The table lists the elastic constant C12 and basal-plane product of resistivity and mean free path of 8 crystals of space group P3m1 that contain nitrogen, as calculated with PBEsol in VASP 6.6.1.

```
crystal   C12 (GPa)  basal-plane product of resistivity and mean free path (×10⁻¹⁶ Ω m²)
TaWN          194.7                                                                6.938
Hf2NbCN2      146.9                                                                7.999
Ta2VCN2       202.8                                                                8.908
Zr2NbCN2      143.1                                                                8.942
TiMoN         107.9                                                               11.678
Hf2TiC2N      132.7                                                               12.513
HfMoN         115.4                                                               14.134
ZrMoN         106.0                                                               14.582
```

The largest basal-plane product of resistivity and mean free path in the table is found for ZrMoN (14.582 ×10⁻¹⁶ Ω m²), the smallest for TaWN (6.938 ×10⁻¹⁶ Ω m²). Crystals with a larger basal-plane product of resistivity and mean free path mostly have a lower elastic constant C12. Not all crystals follow this pattern. For Ta2VCN2, the basal-plane product of resistivity and mean free path is 8.908 ×10⁻¹⁶ Ω m² and thus larger than the 6.938 ×10⁻¹⁶ Ω m² of TaWN, while the elastic constant C12 of Ta2VCN2 (202.8 GPa) is higher than that of TaWN (194.7 GPa).